The following 6 crystals of space group C222_1 were calculated with WC in SIESTA, and the table reports their lattice parameter a, density and band gap. The mean atomic mass column follows from the formula of each crystal and is included for reference.

| crystal | mean atomic mass (u) | a (Å) | density (g/cm³) | band gap (eV) |
|---|---|---|---|---|
| Ga2AgAsSeS | 72.21 | 5.598 | 5.17 | 0.00 |
| K4ZnP2 | 40.53 | 5.716 | 2.20 | 1.19 |
| K4ZnAs2 | 53.09 | 5.852 | 2.70 | 0.88 |
| K4ZnSb2 | 66.47 | 6.125 | 2.92 | 0.98 |
| K4ZnBi2 | 91.39 | 6.208 | 3.85 | 0.43 |
| Hg3Te2Se | 155.99 | 6.449 | 7.72 | 0.00 |

The density is highest for Hg3Te2Se and lowest for K4ZnP2, with values of 7.72 g/cm³ and 2.20 g/cm³ respectively. In general, the density rises with the mean atomic mass, though not in every case. One departure concerns K4ZnBi2 and Ga2AgAsSeS. The mean atomic mass is 91.39 u for K4ZnBi2 and 72.21 u for Ga2AgAsSeS, while the density is 3.85 g/cm³ and 5.17 g/cm³ respectively, so the density of K4ZnBi2 is lower despite the higher mean atomic mass. Density is mean atomic mass over volume per atom. For K4ZnBi2, the volume per atom of 39.45 Å³ exceeds the 23.18 Å³ of Ga2AgAsSeS by enough to make K4ZnBi2 the less dense of the two, even though its atoms are heavier.